## Calculated change in volume per atom and distance to the site's neighbours of point defects in crystals that contain beryllium

The table below lists the change in volume per atom and distance to the site's neighbours of 11 point defects in crystals that contain beryllium, all calculated with r2SCAN in VASP.

```
crystal,crystal structure,defect,change in volume (%),mean distance to neighbours (Å)
BeCdGe2As4,I-4,"Sb-doped, cell of 40 atoms",1.75,2.6997
BeSnAs2,I-42d,"Ge-doped, cell of 32 atoms",-1.36,2.4779
Be3Te2S,Cc,"Li-doped, cell of 36 atoms",1.07,2.2564
BeCd3SeS3,R3m,"As-doped, cell of 32 atoms",0.01,2.2599
ZrBeB,P-6m2,"Ti-doped, cell of 24 atoms",-1.94,2.5831
BeCo,CsCl type,"Al-doped, cell of 32 atoms",2.97,2.3296
BeCdTeSe,P3m1,11.1% Sb,1.04,2.3775
Zn2BeS3,P3m1,12.5% In,3.78,2.5704
BeAg2SnS4,I-4,"Ge-doped, cell of 32 atoms",-1.76,2.2453
TiBe12,I4/mmm,"Mg-doped, cell of 52 atoms",0.94,2.7124
Be2AlGaIr4,R-3m,"Si-doped, cell of 32 atoms",-0.48,2.4758
```

The largest distance to the site's neighbours in the table belongs to Mg-doped TiBe12, at 2.7124 Å, and the smallest to Ge-doped BeAg2SnS4, at 2.2453 Å. We find no clear pattern linking the distance to the site's neighbours to the change in volume per atom in this set. The 4 crystals that contain sulfur have a mean distance to the site's neighbours of 2.3330 Å, the others a mean of 2.5223 Å.